The table lists maximum atomic spin moment, density of states near the Fermi level and degree of spin polarisation near the Fermi level for 6 crystals of three elements, calculated at the MGGAC level with VASP. All crystal structures are those relaxed with PBEsol before the present runs.

| crystal | structure | max. spin moment of an atom (μB) | DOS within 0.2 eV of the Fermi level (states/eV per atom) | degree of spin polarisation (%) |
|---|---|---|---|---|
| VW3N4 | P3m1 | 0.877 | 0.595 | 26 |
| TiAlAg6 | Pmm2 | 0.774 | 0.409 | 23 |
| Sc2AlCo | P4/mmm | 1.443 | 0.423 | 12 |
| TiZnAu6 | P4/mmm | 1.114 | 0.544 | 12 |
| Sc2GaCo | P4/mmm | 1.476 | 0.414 | 10 |
| Sc2InCo | P4/mmm | 1.471 | 0.432 | 1 |

Among these crystals, the largest maximum atomic spin moment belongs to Sc2GaCo and the smallest maximum atomic spin moment to TiAlAg6. As a rule, though not strictly, the maximum atomic spin moment falls as the degree of spin polarisation near the Fermi level rises in this table. Compare VW3N4 with TiAlAg6: the degree of spin polarisation near the Fermi level is 26 % against 23 %, while the maximum atomic spin moment is 0.877 μB against 0.774 μB, so the maximum atomic spin moment of VW3N4 is larger despite its higher degree of spin polarisation near the Fermi level. The mean maximum atomic spin moment is 1.463 μB for the 3 crystals that contain scandium and 0.922 μB for all others.